We take 8 crystals that contain palladium and compare their maximum atomic spin moments, calculated with LDA using FLEUR. Before these calculations, the structures had been relaxed with PBE. The mean atomic mass is not a calculated result. It follows directly from the formula.

```json
[
  {"crystal": "Fe2CoPd", "structure": "P4/mmm", "max. spin moment of an atom (μB)": 2.738, "mean atomic mass (u)": 69.26},
  {"crystal": "Fe2Pd", "structure": "P-3m1", "max. spin moment of an atom (μB)": 2.748, "mean atomic mass (u)": 72.70},
  {"crystal": "Ni7Pd", "structure": "Pmmm", "max. spin moment of an atom (μB)": 0.680, "mean atomic mass (u)": 64.66},
  {"crystal": "Ni5Pd3", "structure": "I4/mmm", "max. spin moment of an atom (μB)": 0.790, "mean atomic mass (u)": 76.59},
  {"crystal": "Fe3Pd3Pt2", "structure": "P-4m2", "max. spin moment of an atom (μB)": 2.992, "mean atomic mass (u)": 109.62},
  {"crystal": "Ni4Pd", "structure": "R-3m", "max. spin moment of an atom (μB)": 0.705, "mean atomic mass (u)": 68.24},
  {"crystal": "Fe2PdPt5", "structure": "Fmmm", "max. spin moment of an atom (μB)": 3.016, "mean atomic mass (u)": 149.19},
  {"crystal": "CoCuPd", "structure": "P3m1", "max. spin moment of an atom (μB)": 1.753, "mean atomic mass (u)": 76.30}
]
```

A larger maximum atomic spin moment usually comes with a higher mean atomic mass here, with some exceptions. Take Fe2CoPd and Ni5Pd3: the maximum atomic spin moment is larger for Fe2CoPd (2.738 μB against 0.790 μB), but the mean atomic mass is lower (69.26 u against 76.59 u).